**Computed maximum zone-centre phonon frequency without LO shift, bulk modulus and Poisson's ratio for crystals of space group Cm**

For 9 crystals of space group Cm, the table lists maximum zone-centre phonon frequency without LO shift, bulk modulus and Poisson's ratio. These are calculated values, obtained with PET-MAD-S 1.6+D3(BJ) in UPET 0.3.1. These results don't show whether each crystal can be made, and a few of them have only ever existed on paper.

```
crystal	max. phonon at Γ, no LO shift (cm⁻¹)	bulk modulus (GPa)	Poisson's ratio
Al4SbAs2P	413.15	67	0.26
AlIn2As2P	411.35	65	0.29
Zn2BeHg3Te6	426.83	46	0.33
Sb4TeSe5	201.49	36	0.26
AlGa4Sb3AsP	345.06	60	0.25
Ga3In3Sb2N4	618.72	90	0.36
In4Te2SeS	259.05	28	0.27
Ga3In3Sb2As4	246.77	56	0.28
Ga3In3Sb2P4	352.69	63	0.28
```

The maximum zone-centre phonon frequency without LO shift is highest for Ga3In3Sb2N4, at 618.72 cm⁻¹, and lowest for Sb4TeSe5, at 201.49 cm⁻¹. There is a general tendency for the bulk modulus to be higher where the maximum zone-centre phonon frequency without LO shift is higher. Take Zn2BeHg3Te6 and Ga3In3Sb2P4, which do not fit: the maximum zone-centre phonon frequency without LO shift of Zn2BeHg3Te6 is higher (426.83 cm⁻¹, against 352.69 cm⁻¹ for Ga3In3Sb2P4), whilst its bulk modulus is lower (46 GPa, against 63 GPa). Going down the group in the series Ga3In3Sb2N4 618.72 cm⁻¹, Ga3In3Sb2P4 352.69 cm⁻¹, Ga3In3Sb2As4 246.77 cm⁻¹, the maximum zone-centre phonon frequency without LO shift falls at every step.